The values in the table below are the density, net spin moment per atom and mean nearest-neighbour distance of 10 crystals that contain caesium, calculated with PBE using VASP.

| crystal | structure | density (g/cm³) | net moment per atom (μB) | mean nearest-neighbour distance (Å) |
|---|---|---|---|---|
| CsNiP3O9 | R3 | 3.083 | 0.143 | 1.678 |
| Cs2MgTiBr6 | P-3m1 | 3.915 | 0.200 | 2.940 |
| Cs2RhI3Cl3 | R3m | 4.056 | 0.104 | 2.800 |
| CsCuBr3 | P6_3/mmc | 4.467 | 0.198 | 2.858 |
| CsNiI3 | P6_3/mmc | 4.794 | 0.000 | 3.035 |
| CsMnF3 | cubic perovskite | 4.820 | 1.000 | 2.374 |
| Cs2VTlF6 | Fm-3m | 5.120 | 0.200 | 2.318 |
| Cs2TlFeF6 | Fm-3m | 5.159 | 0.500 | 2.321 |
| Cs2TlMoF6 | Fm-3m | 5.187 | 0.300 | 2.401 |
| CsLuMn2O6 | P-6m2 | 6.501 | 0.592 | 2.089 |

The net spin moment per atom ranges from 0.000 μB for CsNiI3 up to 1.000 μB for CsMnF3. The net spin moment per atom follows the density fairly well, in the sense that crystals whose density is higher mostly have a larger net spin moment per atom too.

Not every pair fits, though. CsNiI3 has a density of 4.794 g/cm³ and Cs2MgTiBr6 one of 3.915 g/cm³, so CsNiI3 is the one with the higher density, and still its net spin moment per atom of 0.000 μB is smaller than the 0.200 μB of Cs2MgTiBr6. The 4 crystals that contain fluorine have a mean net spin moment per atom of 0.500 μB, while the others average 0.206 μB. For CsNiI3 and CsMnF3 the density is nearly the same, 4.794 g/cm³ against 4.820 g/cm³, whereas the net spin moment per atom differs markedly, 0.000 μB against 1.000 μB.